This table gives calculated width of the top valence band and shortest interatomic distance for 10 crystals that contain lithium. The calculations used r2SCAN and were run in the unnamed plane-wave code.

| crystal | structure | top valence band width (eV) | shortest distance (Å) |
|---|---|---|---|
| Li2S | Pn-3m | 0.4 | 2.262 |
| CsLiBr2 | P4/nmm | 0.6 | 2.494 |
| LiF | rock salt | 1.0 | 1.995 |
| Li3N | P6/mmm | 1.1 | 1.928 |
| LiCl | rock salt | 1.1 | 2.556 |
| LiI | rock salt | 1.3 | 3.009 |
| LiNbSe2 | P6_3/mmc | 1.4 | 2.625 |
| LiAlH4 | I4_1/a | 1.4 | 1.634 |
| Li2O | antifluorite | 1.5 | 1.980 |
| LiH | rock salt | 5.5 | 2.003 |

Among these crystals, LiH shows the largest width of the top valence band (5.5 eV), while Li2S shows the smallest (0.4 eV). Within this set, the width of the top valence band does not follow the shortest interatomic distance in any recognizable way. The width of the top valence band of LiF is 1.0 eV, that of LiH is 5.5 eV, even though their shortest interatomic distance is nearly identical (1.995 Å and 2.003 Å).